## Band gap, electron affinity and ionisation energy for a set of films that contain zinc

This table contains 8 films that contain zinc together with their band gap, electron affinity and ionisation energy, each calculated with PBEsol as implemented in SIESTA. Atomic positions and cell parameters were taken from earlier relaxations with PBE.

| crystal | crystal structure | film | band gap (eV) | electron affinity (eV) | ionisation energy (eV) |
|---|---|---|---|---|---|
| ZnSnO3(100) | C2/m | 6.3 Å | 0.53 | 5.7 | 6.244 |
| MgZnO2(11-20) | R3m | 4.9 Å | 2.13 | 3.1 | 5.189 |
| ZnSiN2(11-20) | P3m1 | 13.8 Å | 0.91 | 4.0 | 4.952 |
| MgZn4Te4Se(100) | Imm2 | 8.7 Å | 1.86 | 3.5 | 5.378 |
| Ba2ZnMoO6(110) | Fm-3m | 5.8 Å | 2.17 | 2.9 | 5.029 |
| Zn4CdTeS4(010) | R3m | 4.0 Å | 2.82 | 3.2 | 6.013 |
| Zn4CdSeS4(11-20) | R3m | 3.9 Å | 2.95 | 3.3 | 6.259 |
| ScZnInO4(11-20) | R3m | 6.9 Å | 1.77 | 3.7 | 5.423 |

For most pairs of crystals in the table, the one with the larger electron affinity has the smaller band gap. Although the electron affinity of Zn4CdSeS4(11-20) (3.3 eV) is larger than that of MgZnO2(11-20) (3.1 eV), the band gap of Zn4CdSeS4(11-20) (2.95 eV) is larger than that of MgZnO2(11-20) (2.13 eV).